**Shear modulus and maximum zone-centre phonon frequency without LO shift, crystals that contain boron**

The table lists shear modulus and maximum zone-centre phonon frequency without LO shift for 15 crystals that contain boron. All values are calculated with PET-OMAD-S in UPET.

<table>
<tr><th>crystal</th><th>structure</th><th>shear modulus (GPa)</th><th>max. phonon at Γ, no LO shift (cm⁻¹)</th></tr>
<tr><td>NbB</td><td>Cmcm</td><td>166.6</td><td>583.9</td></tr>
<tr><td>Mo3B2C</td><td>Amm2</td><td>127.1</td><td>1171.7</td></tr>
<tr><td>In2B2SbP3</td><td>Cmm2</td><td>18.9</td><td>683.4</td></tr>
<tr><td>Ga2BP3</td><td>I-4m2</td><td>61.2</td><td>644.3</td></tr>
<tr><td>Ti4B3C</td><td>Pm</td><td>181.7</td><td>790.8</td></tr>
<tr><td>Hf3BC2</td><td>I4/mmm</td><td>134.8</td><td>629.6</td></tr>
<tr><td>LuBO3</td><td>R-3c</td><td>31.0</td><td>1192.5</td></tr>
<tr><td>TaWB2</td><td>R-3m</td><td>144.6</td><td>689.3</td></tr>
<tr><td>B2PN</td><td>Pmn2_1</td><td>182.5</td><td>995.3</td></tr>
<tr><td>Re3WB8</td><td>Imm2</td><td>247.7</td><td>769.2</td></tr>
<tr><td>Sc3TlB</td><td>Pm-3m</td><td>49.0</td><td>438.7</td></tr>
<tr><td>B5P3N2</td><td>Imm2</td><td>184.6</td><td>962.6</td></tr>
<tr><td>ZrHf2BC2</td><td>P3m1</td><td>134.2</td><td>629.7</td></tr>
<tr><td>B3P2N</td><td>P3m1</td><td>144.4</td><td>978.1</td></tr>
<tr><td>AlGa2BAs4</td><td>P3m1</td><td>41.9</td><td>595.5</td></tr>
</table>

LuBO3 tops the table in maximum zone-centre phonon frequency without LO shift with 1192.5 cm⁻¹, and Sc3TlB comes last with 438.7 cm⁻¹. In this table, maximum zone-centre phonon frequency without LO shift does not follow shear modulus in any clear way. Mean maximum zone-centre phonon frequency without LO shift: 978.7 cm⁻¹ for the 3 crystals that contain nitrogen, 734.9 cm⁻¹ for the rest.

The calculations leave open whether every crystal here can be made. Some are known only on paper.